# Calculated ionisation energy and band gap of films with (0001) faces that contain oxygen

We report calculated ionisation energy and band gap for 10 films with (0001) faces that contain oxygen. Calculations used PBE in the unnamed code.

| crystal | crystal structure | film | ionisation energy (eV) | band gap (eV) |
|---|---|---|---|---|
| Sc2O3(0001) | R-3c | 4.8 Å | 3.95 | 2.40 |
| MgTiO3(0001) | R-3 | 14.0 Å | 4.29 | 2.29 |
| Rh2O3(0001) | R-3c | 7.0 Å | 4.88 | 0.31 |
| TiNiO3(0001) | R-3 | 9.2 Å | 5.32 | 0.52 |
| La2O3(0001) | P-3m1 | 6.2 Å | 5.61 | 3.84 |
| Mg2TiSnO6(0001) | – | 9 Å, Sn at the surface | 5.69 | 2.06 |
| GaInO3(0001) | R-3 | 19.1 Å | 6.12 | 1.54 |
| In2O3(0001) | R-3c | 9.8 Å | 6.42 | 1.36 |
| Mg2TiSiO6(0001) | – | 9 Å, Si at the surface | 7.22 | 3.44 |
| SnO2(0001) | P3_221 | 8.5 Å | 7.52 | 1.79 |

The band gap of La2O3(0001), 3.84 eV, is the maximum of the set. The minimum, 0.31 eV, belongs to Rh2O3(0001). Ionisation energy and band gap show no systematic correlation here. Ionisation energy is almost the same for La2O3(0001) and Mg2TiSnO6(0001) (5.61 eV, 5.69 eV), whereas their band gap values are 3.84 eV and 2.06 eV.